## Table of work function, density of states near the Fermi level and net spin moment per atom for films with (111) faces

The values of work function, density of states near the Fermi level and net spin moment per atom shown here for 11 films with (111) faces come from PBEsol calculations carried out in VASP 6.6.1.

```
crystal         crystal structure                    film  work function (eV)  DOS within 0.2 eV of the Fermi level (states/eV per atom)  net moment per atom (μB)
Mn3Ge(111)             Cu3Au type                   4.1 Å                4.80                                                      0.978                       0.7
Ti2V7(111)                      –  8 Å, Ti at the surface                3.15                                                      1.521                       0.2
TiAg3(111)             Cu3Au type                   7.1 Å                4.29                                                      1.291                       0.5
Co(111)                         –  8 Å, Co at the surface                5.11                                                      0.781                       1.6
MnPt3(111)                      –  9 Å, Mn at the surface                5.33                                                      0.985                       1.1
GaFe3(111)             Cu3Au type                   8.3 Å                4.92                                                      0.955                       1.7
CoNi6Cu(111)                    –  8 Å, Co at the surface                5.22                                                      1.373                       0.7
Mn2Ni3Pd3(111)                  –  8 Å, Pd at the surface                5.20                                                      1.122                       1.1
FePd3(111)             Cu3Au type                   4.4 Å                5.14                                                      1.028                       1.0
Ni3Cu(111)                      –  8 Å, Cu at the surface                5.19                                                      1.360                       0.4
AlGaNi6(111)                    –  8 Å, Al at the surface                4.93                                                      1.030                       0.2
```

Ti2V7(111) has the highest density of states near the Fermi level in the table, at 1.521 states/eV per atom, while Co(111) has the lowest density of states near the Fermi level, at 0.781 states/eV per atom. Broadly speaking, crystals whose net spin moment per atom is larger mostly have a lower density of states near the Fermi level. Comparing CoNi6Cu(111) and AlGaNi6(111) shows an exception. The net spin moment per atom is larger for CoNi6Cu(111) (0.7 μB) than for AlGaNi6(111) (0.2 μB). The density of states near the Fermi level, however, is higher for CoNi6Cu(111) (1.373 states/eV per atom) than for AlGaNi6(111) (1.030 states/eV per atom).